Table of band gaps for crystals of space group P4/nmm

What follows are calculated band gaps for 12 crystals of space group P4/nmm. I did the calculations in VASP 6.6.1 at the HSE06 level. Before these calculations I had relaxed the crystal structures with PBEsol. The mean atomic mass is not something I calculated. It follows directly from the formula.

| crystal | band gap (eV) | mean atomic mass (u) |
|---|---|---|
| RbCdSb | 0.21 | 106.5 |
| KMgBi | 1.09 | 90.8 |
| BaCdPF | 1.88 | 74.9 |
| SrClF | 7.34 | 47.4 |
| LaOF | 6.46 | 58.0 |
| ZrNF | 3.36 | 41.4 |
| BaBrF | 6.04 | 78.7 |
| KCdSb | 0.43 | 91.1 |
| BaIF | 4.91 | 94.4 |
| CsCdSb | 0.00 | 122.4 |
| HgPbSe | 0.00 | 162.3 |
| NaCdSb | 0.87 | 85.7 |

The series NaCdSb 0.87 eV, KCdSb 0.43 eV, RbCdSb 0.21 eV, CsCdSb 0.00 eV shows the band gap dropping steadily as the element moves down the group. I see a general trend: a larger band gap usually comes with a lower mean atomic mass. An exception I noticed is BaIF: its band gap of 4.91 eV is above the 0.87 eV of NaCdSb, but its mean atomic mass, 94.4 u, is higher than the 85.7 u I get for NaCdSb. The 6 crystals that contain fluorine have a mean band gap of 5.00 eV. For the others it is 0.43 eV.